### A table of mean nearest-neighbour distance, formation energy, density and density of states near the Fermi level for crystals of space group I4/mmm

Here we look at 12 crystals of space group I4/mmm. For each one, the table gives the mean nearest-neighbour distance, formation energy, density and density of states near the Fermi level, calculated with r2SCAN using the unnamed plane-wave code.

| crystal | mean nearest-neighbour distance (Å) | formation energy (eV/atom) | density (g/cm³) | DOS within 0.2 eV of the Fermi level (states/eV per atom) |
|---|---|---|---|---|
| Pt3Re | 2.74 | −0.0449 | 21.4 | 0.628 |
| Nb4CN2 | 2.15 | −0.9770 | 8.0 | 0.455 |
| YScGe | 2.95 | −0.8606 | 4.9 | 1.083 |
| ThOs2Ge2 | 2.62 | −0.4959 | 13.7 | 0.489 |
| Y2BiO2 | 2.49 | −2.9552 | 6.9 | 0.119 |
| V7Ir | 2.55 | −0.3120 | 8.6 | 0.882 |
| Nb8Ru | 2.80 | −0.1336 | 9.0 | 0.910 |
| LaRu2As2 | 2.60 | −0.8711 | 8.5 | 0.486 |
| Ti3CN2 | 2.12 | −1.6789 | 5.2 | 0.343 |
| Ag3Sn4 | 3.00 | 0.1487 | 8.2 | 0.384 |
| MoGe2 | 2.66 | −0.0981 | 8.9 | 0.155 |
| TiW2N3 | 2.10 | −0.5808 | 12.4 | 0.438 |

Among these crystals, the mean nearest-neighbour distance is largest for Ag3Sn4, where it reaches 3.00 Å. It is smallest for TiW2N3, at 2.10 Å. Comparing any two crystals in the table, the one with the larger mean nearest-neighbour distance will usually have the higher formation energy too. This is a general pattern rather than a rule without exceptions.

One exception is given by YScGe and V7Ir, with values of mean nearest-neighbour distance of 2.95 Å and 2.55 Å and values of formation energy of −0.8606 eV/atom and −0.3120 eV/atom. Here the crystal with the larger mean nearest-neighbour distance, YScGe, has the lower formation energy. Likewise, Y2BiO2 and TiW2N3 do not fit the tendency. The mean nearest-neighbour distance of Y2BiO2 (2.49 Å) is larger than that of TiW2N3 (2.10 Å), while the formation energy of Y2BiO2 (−2.9552 eV/atom) is lower than the formation energy of TiW2N3 (−0.5808 eV/atom).